## Table of formation energy and volume per atom for crystals that contain zirconium

This entry collects formation energy and volume per atom for 10 crystals that contain zirconium. The values come from PBE calculations carried out in GPAW 26.7.0. The mean atomic mass is not a calculated result but follows directly from the formula.

```
crystal     structure  formation energy (eV/atom)  mean atomic mass (u)  volume per atom (Å³)
Sr2ZrNbO6        C2/m                     -3.0467                    46                 13.72
ZrTi3O8         P-42m                     -3.0191                    30                 10.46
Ba2ZrHfS6       P-3m1                     -1.8034                    74                 25.87
Zr3Si3N8          P-6                     -1.0479                    34                 13.85
Zr2HfGeSe8      P-42m                     -0.8871                    89                 23.42
Zr2InC       P6_3/mmc                     -0.7797                    77                 18.40
ScZrPd4         F-43m                     -0.5817                    94                 17.54
Zr3NbSi4         Pmmm                     -0.5029                    60                 17.54
BaZrSi2Ge2       Imm2                     -0.3080                    72                 22.69
Zr2VZn3          R-3m                     -0.1727                    72                 16.93
```

The mean atomic mass and the volume per atom tend to go up and down together across the table. Compare Ba2ZrHfS6 and ScZrPd4: the volume per atom is larger for Ba2ZrHfS6 (25.87 Å³ as opposed to 17.54 Å³), yet the mean atomic mass of Ba2ZrHfS6 is lower, at 74 u against 94 u. Ba2ZrHfS6 has the largest volume per atom in the table, at 25.87 Å³, while ZrTi3O8 has the smallest, at 10.46 Å³.

Volumes from PBE tend to be a little larger than measured ones, which makes the densities slightly low.